Crystals of space group C2/m: band gaps

For 10 crystals of space group C2/m I calculated the band gaps with G0W0@PBE, using VASP 6.6.1. The results are in the table below. The crystal structures were relaxed with PBE before these calculations. The mean atomic mass needs no calculation and follows directly from each formula.

```
crystal     band gap (eV)  mean atomic mass (u)
Ta2O5                4.82                    63
Ga2O3                3.70                    37
Si                   0.75                    28
Sc2Si2O7             7.20                    23
MgGeO3               4.98                    29
Li3Al2GaO6           7.47                    20
Nb2O5                4.06                    38
LiCuO2               1.67                    26
NaCuO2               2.09                    30
LaTaPb2O6            2.45                    83
```

The largest band gap in the table belongs to Li3Al2GaO6 (7.47 eV), the smallest to Si (0.75 eV). Between band gap and mean atomic mass there is no clear pattern in this table.